In this section we look at 15 crystals of space group Pmmm, whose degree of spin polarisation near the Fermi level and Fermi velocity were calculated with PBEsol in VASP 6.6.1 and are given in the table below.

```
crystal   degree of spin polarisation (%)  mean Fermi velocity (×10⁵ m/s)
CoIr3                                4.70                            4.09
ZnFeNi2                             49.67                            3.69
AlFeRe2                              6.57                            3.42
MnFePt2                             13.61                            3.24
Mn2AlCu                             33.21                            3.13
MnFePdPt                            41.82                            3.10
TiAlCoRh                            21.54                            2.90
Co3Ag                               72.36                            2.70
MnFeCoPt                            43.88                            2.56
CoCu2Pt                             70.94                            2.55
AlCoNiPt                            57.24                            2.38
AlCo2Pt                             62.98                            2.31
CoNiCuPt                            64.67                            2.29
Ni3Au                               76.10                            2.04
AlCo2Ni                             66.53                            2.04
```

In the table, Ni3Au has the highest degree of spin polarisation near the Fermi level and CoIr3 the lowest, with values of 76.10 % and 4.70 % respectively. In most cases, a crystal with a higher Fermi velocity has a lower degree of spin polarisation near the Fermi level, though this should be read as a tendency rather than a strict rule. ZnFeNi2 is one case that doesn't fit. Its Fermi velocity of 3.69 ×10⁵ m/s is higher than the 2.90 ×10⁵ m/s of TiAlCoRh. Its degree of spin polarisation near the Fermi level of 49.67 % is higher than the 21.54 % of TiAlCoRh. The crystals Co3Ag and AlCo2Pt also go against the tendency. With 2.70 ×10⁵ m/s against 2.31 ×10⁵ m/s, Co3Ag has the higher Fermi velocity of the two, but its degree of spin polarisation near the Fermi level (72.36 %) is higher than the 62.98 % of AlCo2Pt. For the 5 crystals that contain nickel, the mean degree of spin polarisation near the Fermi level is 62.84 %, and for all the others it is 37.16 %.